# Mean nearest-neighbour distance and surface energy across films that contain hafnium

For 7 films that contain hafnium, the mean nearest-neighbour distance and surface energy were calculated with PBEsol. The calculations were run in the unnamed code, and the results are collected in the table below.

| crystal | crystal structure | film | mean nearest-neighbour distance (Å) | surface energy (J/m²) |
|---|---|---|---|---|
| Hf2Ti2C3N(11-20) | R-3m | 6.3 Å | 2.05 | 3.415 |
| Hf2TiN3(100) | P2_1/m | 5.4 Å | 2.01 | 2.951 |
| Hf2NbVN4(010) | Cm | 7.8 Å | 2.05 | 2.764 |
| HfTiNbN3(11-20) | P3m1 | 9.3 Å | 2.08 | 2.696 |
| HfN(10-10) | NiAs type | 5.4 Å | 2.16 | 2.285 |
| Hf2Ta3(001) | C2/m | 14.5 Å | 2.78 | 2.268 |
| HfCu2P2(0001) | P-3m1 | 6.1 Å | 2.29 | 0.797 |

The surface energy ranges from 0.797 J/m² for HfCu2P2(0001) to 3.415 J/m² for Hf2Ti2C3N(11-20). In general, the mean nearest-neighbour distance falls as the surface energy rises, though not in every case. Hf2Ti2C3N(11-20) and Hf2TiN3(100) run against this tendency. Hf2Ti2C3N(11-20) has the higher surface energy (3.415 J/m² against 2.951 J/m²), yet its mean nearest-neighbour distance is larger (2.05 Å against 2.01 Å). Among the 3 entries that contain titanium, the mean surface energy is 3.021 J/m². Among the other entries, it is 2.028 J/m².